**Computed change in volume per atom and distance to the site's neighbours of selected point defects in crystals that contain sulfur**

For this report I calculated the change in volume per atom and distance to the site's neighbours of 18 point defects in crystals that contain sulfur, using r2SCAN+D3(BJ) in VASP, and the results are gathered in the table below.

| crystal | crystal structure | defect | change in volume (%) | mean distance to neighbours (Å) |
|---|---|---|---|---|
| Bi2S3 | R-3m | 8.33% Sb | 0.8 | 2.992 |
| ZrHfS4 | C2/m | 16.7% Bi | 0.5 | 2.745 |
| W3MoSeS7 | P3m1 | 4.76% Sb | 1.5 | 2.750 |
| In6Te3Se2S | P3m1 | 5.56% Cd | −0.7 | 2.785 |
| ZrSnSe2S2 | P3m1 | 25% Cl | −0.5 | 2.676 |
| Mo2SeS3 | P2_1/m | 16.7% P | −1.1 | 2.392 |
| W2TeSe2S | P3m1 | P-doped, cell of 24 atoms | −1.1 | 2.406 |
| Sn2SeS3 | P3m1 | 16.7% Bi | 1.7 | 2.928 |
| ZrSn2SeS5 | P3m1 | As-doped, cell of 36 atoms | −0.1 | 2.711 |
| HfS2 | CdI2 type | Cl-doped, cell of 27 atoms | −0.2 | 2.669 |
| TaWS4 | P-6m2 | 6.25% Sb | 2.2 | 2.771 |
| Pt4Se5S3 | P3m1 | Cl-doped, cell of 36 atoms | 0.3 | 2.574 |
| HfSnSeS3 | P3m1 | As-doped, cell of 24 atoms | −0.6 | 2.640 |
| In2SeS | P3m1 | 25% Bi | 1.9 | 2.971 |
| TaS2 | R3m | N-doped, cell of 24 atoms | −0.7 | 2.009 |
| W4Te5S3 | Pm | 12.5% Ta | 0.5 | 2.736 |
| MoSnS4 | P-6m2 | Ta-doped, cell of 24 atoms | −1.0 | 2.438 |
| ZrMoS4 | P-6m2 | Br-doped, cell of 24 atoms | 1.4 | 2.640 |

Bi2S3 with 8.33% Sb comes out with the largest distance to the site's neighbours in the table, 2.992 Å, whilst N-doped TaS2 has the smallest distance to the site's neighbours, 2.009 Å. Broadly speaking, the change in volume per atom and the distance to the site's neighbours rise together, though there are some exceptions. Br-doped ZrMoS4 and In6Te3Se2S with 5.56% Cd are a case where the tendency fails, since Br-doped ZrMoS4 has the larger change in volume per atom (1.4 % compared with −0.7 %) but a distance to the site's neighbours that is smaller (2.640 Å compared with 2.785 Å).